### Crystals that contain yttrium: maximum zone-centre phonon frequency without LO shift, density and bulk modulus

The following table covers 19 crystals that contain yttrium and gives their maximum zone-centre phonon frequency without LO shift, density and bulk modulus as calculated with PET-OMAD-S in UPET.

```
crystal	max. phonon at Γ, no LO shift (cm⁻¹)	density (g/cm³)	bulk modulus (GPa)
YAuPb (half-Heusler)	149.1	10.7	74.9
YHf2Nb (Pmm2)	159.7	10.0	85.6
Y4InPd4Bi (P4/m)	176.9	8.5	85.5
YCu2Sn (Heusler)	186.6	8.0	92.6
Y2GaSn2As (Amm2)	189.3	6.7	68.7
CsYSe2 (R-3m)	207.1	5.1	37.5
KYAu10 (P6/mmm)	209.8	14.4	117.7
Ca2YInTe5 (P2_1)	212.1	5.5	35.1
YRh3C (Pm-3m)	365.9	9.7	205.2
YPd2Si2 (I4/mmm)	442.7	7.1	133.7
YAlRh3 (cubic perovskite)	519.3	8.0	133.8
Y6ScAlN8 (R-3m)	604.8	5.7	174.0
YScN2 (C2)	616.4	5.3	172.1
YSc4InN6 (Cm)	627.1	5.4	186.4
YSc2N3 (C2/m)	642.4	5.0	187.8
Y2AlGa2N5 (I-4m2)	671.5	5.1	147.6
YAl2Ga3N6 (Cm)	743.6	5.0	166.9
Y2Sc2GaN5 (I4/mmm)	759.8	5.5	174.6
Y2Sc2AlN5 (I4/mmm)	796.2	5.0	177.3
```

In general, where the maximum zone-centre phonon frequency without LO shift is higher, the bulk modulus is higher too. Y2AlGa2N5 and YRh3C go the other way. Y2AlGa2N5 has the higher maximum zone-centre phonon frequency without LO shift, 671.5 cm⁻¹ against 365.9 cm⁻¹, and still its bulk modulus is lower, 147.6 GPa against 205.2 GPa.